**A table of maximum shift of a host atom and maximum gap near the Fermi level for point defects in crystals that contain lithium**

For 13 point defects in crystals that contain lithium, the maximum shift of a host atom and maximum gap near the Fermi level were calculated with PBE, using VASP 6.6.1. The results are gathered in the table below.

```
crystal	crystal structure	defect	max. shift of a host atom (Å)	max. gap near the Fermi level (eV)
Li2HfF6	P-31m	Hf interstitial, cell of 28 atoms	3.68	4.22
Li2ZrTeO6	R3	Zr vacancy, cell of 39 atoms	2.44	2.10
LiIO3	P6_3	I vacancy, cell of 29 atoms	1.66	1.85
Li2Se	Immm	F interstitial, +0.5% biaxial strain in the (110) plane, cell of 25 atoms	0.60	2.36
LiH2N	I-4	Li vacancy (14-fold site), cell of 31 atoms	0.54	2.86
RbLi6BiO6	R-3m	O vacancy, cell of 27 atoms	0.41	1.15
KLiTe	P4/nmm	O interstitial, −1% biaxial strain in the (001) plane, cell of 25 atoms	0.37	1.86
Li2TaNbO6	R3	Ta-on-Li antisite (site 1 of 2), cell of 40 atoms	0.33	2.85
Li16Nb2N8O	R-3	N vacancy (site 1 of 2), cell of 26 atoms	0.27	1.38
LiNbO3	R-3	Nb-on-Li antisite, cell of 40 atoms	0.26	2.77
LiPF6	R-3	F vacancy, +3% biaxial strain in the (0001) plane, cell of 31 atoms	0.23	3.38
LiCuO	Cmme	Li-on-Cu antisite, cell of 24 atoms	0.19	1.34
Li5CuSO2	P4/mmm	Li-on-Cu antisite, cell of 36 atoms	0.04	2.49
```

If we compare the maximum shift of a host atom with the maximum gap near the Fermi level, no clear pattern appears in this set of crystals. The maximum gap near the Fermi level of the Hf interstitial in Li2HfF6, 4.22 eV, is the largest in the table, while that of the O vacancy in RbLi6BiO6, 1.15 eV, is the smallest. On average, the maximum gap near the Fermi level is 1.99 eV for the 8 crystals that contain oxygen and 2.94 eV for the rest.